**Calculated density and maximum zone-centre phonon frequency without LO shift of crystals that contain silver**

Calculations with PET-OMAD-S in UPET 0.3.1 give the density and maximum zone-centre phonon frequency without LO shift of 8 crystals that contain silver, collected in the table. The column of mean atomic mass is derived from the formula alone.

| crystal | structure | density (g/cm³) | mean atomic mass (u) | max. phonon at Γ, no LO shift (cm⁻¹) |
|---|---|---|---|---|
| Li2ScAg2 | C2/m | 5.426 | 54.92 | 404.64 |
| Li2InAg | Heusler | 6.009 | 59.14 | 372.85 |
| Li2CdAg | F-43m | 5.741 | 58.54 | 348.32 |
| Cu3Ag2Pt | Cm | 12.014 | 100.24 | 232.35 |
| ScAg4 | I4/m | 9.227 | 95.29 | 219.56 |
| Ca2AgAu | Heusler | 6.857 | 96.25 | 206.68 |
| HfAg | P4/nmm | 12.627 | 143.18 | 164.83 |
| In3Ag3BiSb | Pmm2 | 8.878 | 124.85 | 159.33 |

In most cases, the maximum zone-centre phonon frequency without LO shift is lower where the mean atomic mass is higher. Compared with Li2CdAg, Li2InAg has a higher mean atomic mass, 59.14 u against 58.54 u, and nevertheless a higher maximum zone-centre phonon frequency without LO shift, 372.85 cm⁻¹ against 348.32 cm⁻¹. The maximum zone-centre phonon frequency without LO shift spans from 159.33 cm⁻¹ for In3Ag3BiSb to 404.64 cm⁻¹ for Li2ScAg2. The mean maximum zone-centre phonon frequency without LO shift is 375.27 cm⁻¹ among the 3 crystals that contain lithium and 196.55 cm⁻¹ among the others.